## Crystals that contain titanium: density and mean nearest-neighbour distance

The table covers 8 crystals that contain titanium. Their density and mean nearest-neighbour distance were obtained from calculations with PBEsol in Quantum ESPRESSO. The column for mean atomic mass is derived from the formula alone.

| crystal | density (g/cm³) | mean atomic mass (u) | mean nearest-neighbour distance (Å) |
|---|---|---|---|
| HfTi3O8 (Cmmm) | 5.73 | 37.51 | 1.959 |
| TiCo6Si3Ge3 (P3m1) | 7.54 | 54.12 | 2.373 |
| Ca2TiNiO6 (P4/mmm) | 4.43 | 28.27 | 2.008 |
| Ca3Ti2SnO9 (P4/mmm) | 4.45 | 31.91 | 2.085 |
| ScTiN2 (R-3m) | 4.98 | 30.21 | 2.141 |
| TiGe2O6 (C2) | 3.52 | 32.12 | 1.753 |
| Hf2TiSi6 (C222) | 6.96 | 63.71 | 2.605 |
| Zr2TiPtSi4 (Pm) | 7.06 | 67.22 | 2.531 |

Where the mean nearest-neighbour distance is larger, the density is usually higher too. Ca3Ti2SnO9 and HfTi3O8 do not follow this: Ca3Ti2SnO9 has the larger mean nearest-neighbour distance (2.085 Å against 1.959 Å), but its density is lower (4.45 g/cm³ against 5.73 g/cm³). The largest mean nearest-neighbour distance belongs to Hf2TiSi6 and the smallest mean nearest-neighbour distance to TiGe2O6.